# A table of effective electron mass, volume per atom, band gap and formation energy for crystals that contain arsenic

Here we summarize PBEsol calculations in VASP 6.6.1 of the effective electron mass, volume per atom, band gap and formation energy for 10 crystals that contain arsenic.

```
crystal     structure  electron mass (mₑ)  volume per atom (Å³)  band gap (eV)  formation energy (eV/atom)
AlGa4As3P2        R3m               0.085                 21.67           0.87                     -0.3649
Al4GaSbAs4        R3m               0.336                 24.02           0.42                     -0.3427
AlGa5As3P3         Cm               0.104                 21.39           1.04                     -0.3674
Al5Sb3As2       I-4m2               0.130                 26.65           0.72                     -0.2084
NaAsSe2            Cm               0.129                 24.24           0.67                     -0.4895
Al2AsP             Pm               0.307                 21.66           1.18                     -0.4975
Al7As3P4          R3m               0.325                 21.49           1.09                     -0.5068
Na2Mg2SbAs       Pccm               0.122                 24.88           1.03                     -0.5568
Na2SnAs2         Ibam               0.533                 27.91           0.66                     -0.2875
Rb4ZnAsP          R3m               0.246                 38.39           0.67                     -0.3768
```

In general, crystals with a larger volume per atom have a smaller band gap, although the relation is only approximate. Compare Al5Sb3As2 and Al4GaSbAs4. The volume per atom is larger for Al5Sb3As2 (26.65 Å³ against 24.02 Å³), but the band gap of Al5Sb3As2 is larger (0.72 eV against 0.42 eV), contrary to the trend.

PBEsol tends to underestimate band gaps compared with measurements. Calculations of this kind do not show whether all of these crystals can be made. Some of them exist only on paper.